# Table of effective hole mass and minimum direct gap for crystals of three elements

The table below lists effective hole mass and minimum direct gap for 7 crystals of three elements. All values were calculated with PBEsol+D3 in GPAW. Before these calculations, the structures were relaxed with PBE.

```
crystal            hole mass (mₑ)  minimum direct gap (eV)
GaAlN2 (P3m1)               0.606                    2.633
LiBeAs (P6_3/mmc)           0.355                    2.330
Si3Ge3N8 (Imm2)             0.752                    1.999
LiBeSb (P6_3/mmc)           0.311                    1.849
Al4SbAs3 (Cm)               0.208                    0.910
Cu3Ag3N2 (P-4m2)            0.249                    0.516
AlIn2N3 (I-4m2)             0.146                    0.362
```

The minimum direct gap ranges from 0.362 eV for AlIn2N3 to 2.633 eV for GaAlN2. Crystals with a larger effective hole mass mostly have a larger minimum direct gap as well. It is a tendency, not a strict rule. Compare Si3Ge3N8 with GaAlN2. Si3Ge3N8 has the larger effective hole mass of the two, 0.752 mₑ against 0.606 mₑ. Its minimum direct gap is still smaller, 1.999 eV against 2.633 eV.